Values of density and mean nearest-neighbour distance for 9 crystals that contain cadmium are given below. They were computed with the unnamed code using RPBE. Mean atomic mass is derived from the formula, not from the calculations.

| crystal | structure | density (g/cm³) | mean nearest-neighbour distance (Å) | mean atomic mass (u) |
|---|---|---|---|---|
| Cd4SeS3 | P3m1 | 4.62 | 2.61 | 78.10 |
| CdHg2S3 | P3m1 | 6.08 | 2.62 | 101.63 |
| CdHg2Se3 | P3m1 | 6.55 | 2.74 | 125.08 |
| CdTe | zinc blende | 5.26 | 2.91 | 120.00 |
| Cd3HgTe4 | P-43m | 5.72 | 2.91 | 131.03 |
| HgCdTe2 | P-4m2 | 6.16 | 2.92 | 142.05 |
| CdHg2Te3 | P3m1 | 6.47 | 2.92 | 149.40 |
| CdHg3Te4 | P-43m | 6.62 | 2.92 | 153.07 |
| CdTe | NiAs type | 6.57 | 3.12 | 120.00 |

Mean nearest-neighbour distance: maximum 3.12 Å for CdTe (NiAs type), minimum 2.61 Å for Cd4SeS3. A larger mean nearest-neighbour distance mostly goes with a higher density. CdTe (zinc blende) departs from the tendency relative to CdHg2S3: mean nearest-neighbour distance 2.91 Å against 2.62 Å, density 5.26 g/cm³ against 6.08 g/cm³. Its density is thus lower although its mean nearest-neighbour distance is larger. RPBE generally overestimates volumes slightly, which makes densities slightly too low.